## Calculated values of substitution energy and density of states near the Fermi level across point defects in crystals that contain silver

For 8 point defects in crystals that contain silver, the table reports the substitution energy and density of states near the Fermi level. All entries come from LDA calculations that we run in VASP 6.6.1.

| crystal | crystal structure | defect | substitution energy (eV) | DOS within 0.4 eV of the Fermi level (states/eV per atom) |
|---|---|---|---|---|
| Ag2F | CdI2 type | B-doped, cell of 27 atoms | 5.345 | 0.18 |
| YAg2 | I4/mmm | Ta-doped, cell of 27 atoms | 2.617 | 0.41 |
| Al5Ag | P2/m | B-doped, cell of 36 atoms | 1.841 | 0.35 |
| MgAg2 | Immm | Cu-doped, cell of 27 atoms | 0.875 | 0.28 |
| Al6CuAg | P4/mmm | Zn-doped, cell of 32 atoms | 0.153 | 0.35 |
| SrAlAg2Sb | I4mm | La-doped, cell of 25 atoms | −0.406 | 0.29 |
| Ag3Sb | Pmm2 | Mg-doped, cell of 32 atoms | −0.695 | 0.26 |
| CsAg4Se3 | P4/mmm | Br-doped, cell of 32 atoms | −1.269 | 0.31 |

The substitution energy and the density of states near the Fermi level show no clear relation in this table. With 0.41 states/eV per atom, Ta-doped YAg2 reaches the highest density of states near the Fermi level of the set. B-doped Ag2F marks the other end with 0.18 states/eV per atom.